Crystals that contain nickel: Fermi velocity and density of states near the Fermi level

The table below lists the Fermi velocity and density of states near the Fermi level of 10 crystals that contain nickel, calculated with LDA (VWN) in FLEUR. Prior to these calculations, all structures had been relaxed using LDA. Unlike the other columns, the mean atomic mass is not obtained from the calculations but from the composition.

| crystal | structure | mean atomic mass (u) | mean Fermi velocity (×10⁵ m/s) | DOS within 0.2 eV of the Fermi level (states/eV per atom) |
|---|---|---|---|---|
| FeNi | CsCl type | 57 | 2.5 | 1.6 |
| NbNiSi | half-Heusler | 60 | 3.2 | 0.9 |
| CoNiSi2 | P4mm | 43 | 3.4 | 0.5 |
| CdNiPt2 | C2/m | 140 | 3.4 | 1.0 |
| NiAu2Pt | P-6m2 | 162 | 3.5 | 1.0 |
| NiIrSi2 | P4mm | 77 | 4.4 | 0.4 |
| NiPtSi2 | P4mm | 77 | 5.8 | 0.2 |
| NiGeAs | half-Heusler | 69 | 6.3 | 0.6 |
| NiPdSi2 | P4mm | 55 | 6.5 | 0.3 |
| NiSi2 | fluorite | 38 | 6.7 | 0.3 |

FeNi shows the highest density of states near the Fermi level, 1.6 states/eV per atom, whereas NiPtSi2 shows the lowest, 0.2 states/eV per atom. There is a general tendency for the Fermi velocity to be lower in crystals whose density of states near the Fermi level is higher. NiGeAs and NiIrSi2 run against this tendency. NiGeAs has the higher density of states near the Fermi level of the two (0.6 states/eV per atom against 0.4 states/eV per atom), yet its Fermi velocity is higher (6.3 ×10⁵ m/s against 4.4 ×10⁵ m/s).